### Notes on elastic constant C11 and maximum zone-centre phonon frequency without LO shift of crystals that contain silver

I used SevenNet with SevenNet-l3i5 to calculate the elastic constant C11 and maximum zone-centre phonon frequency without LO shift of the 9 crystals that contain silver in this table. The mean atomic mass column comes straight from the formula, not from the calculations.

```
crystal              mean atomic mass (u)  C11 (GPa)  max. phonon at Γ, no LO shift (cm⁻¹)
Mg3Ag2P2Te (P4/mmm)                  59.8     110.99                                 264.6
Al2CuAgO4 (P-6m2)                    36.2     277.48                                 728.7
Al2Cu3Ag3 (R-3m)                     71.0     152.16                                 240.9
NbAgRu2 (Heusler)                   100.7     250.55                                 211.2
ErYAg6 (R-3m)                       112.9      94.80                                 151.2
Cu2AgPt (R3m)                       107.5     292.00                                 238.7
Zn2AgAuPd2 (P-6m2)                  108.1     139.26                                 192.1
RbAgBr2 (P-3m1)                      88.3      25.88                                 112.2
MnAg (CsCl type)                     81.4     114.80                                 160.8
```

As a rule in this table, a higher elastic constant C11 goes together with a higher maximum zone-centre phonon frequency without LO shift. An exception is NbAgRu2: its elastic constant C11 is higher than that of Mg3Ag2P2Te (250.55 GPa against 110.99 GPa), yet its maximum zone-centre phonon frequency without LO shift is lower (211.2 cm⁻¹ against 264.6 cm⁻¹). Of all entries, Cu2AgPt comes out with the highest elastic constant C11 (292.00 GPa). The lowest elastic constant C11 is that of RbAgBr2, at 25.88 GPa. Mean elastic constant C11: 240.55 GPa for the 3 crystals that contain copper, 122.71 GPa for the others.